**Crystals of space group P6_222 that contain silicon and their calculated mean nearest-neighbour distance and lattice parameter c**

This table gathers calculated values of the mean nearest-neighbour distance and lattice parameter c for 7 crystals of space group P6_222 that contain silicon. All of them come from PBE calculations run in VASP.

```
crystal  mean nearest-neighbour distance (Å)  c (Å)
SiO2                                    1.62   5.59
VSi2                                    2.49   6.36
NbSi2                                   2.59   6.61
MoSi2                                   2.57   6.61
WSi2                                    2.58   6.65
SiS2                                    2.16   6.90
SiSe2                                   2.33   7.30
```

Within this set of crystals, the lattice parameter c does not depend on the mean nearest-neighbour distance in any evident manner. The largest mean nearest-neighbour distance in this set belongs to NbSi2 (2.59 Å), and the smallest mean nearest-neighbour distance belongs to SiO2 (1.62 Å).